The 7 crystals that contain gold in the table below are compared by their degree of spin polarisation near the Fermi level and Fermi velocity. Every entry is a calculated value, obtained with r2SCAN as implemented in VASP. The geometries were not optimised in these calculations but taken from an earlier relaxation with PBEsol.

```
crystal                degree of spin polarisation (%)  mean Fermi velocity (×10⁵ m/s)
HoAuSn (half-Heusler)                            86.87                            1.04
ZnNiAuRh (F-43m)                                 75.27                            2.25
TiAu2 (I4/mmm)                                   45.40                            3.15
CoCuAu2 (C2/m)                                   48.13                            4.88
LaMnAu2 (P4/mmm)                                 16.74                            5.10
CrAu3 (Cu3Au type)                               14.85                            6.45
MnAlAu2 (Heusler)                                32.02                            9.25
```

The spread in degree of spin polarisation near the Fermi level is bounded by CrAu3, at 14.85 %, and HoAuSn, at 86.87 %. Where the degree of spin polarisation near the Fermi level is higher, the Fermi velocity is generally lower. One departure from the rule concerns CoCuAu2 and TiAu2. Although CoCuAu2 has the higher degree of spin polarisation near the Fermi level (48.13 %, compared with 45.40 %), its Fermi velocity of 4.88 ×10⁵ m/s is higher than the 3.15 ×10⁵ m/s of TiAu2.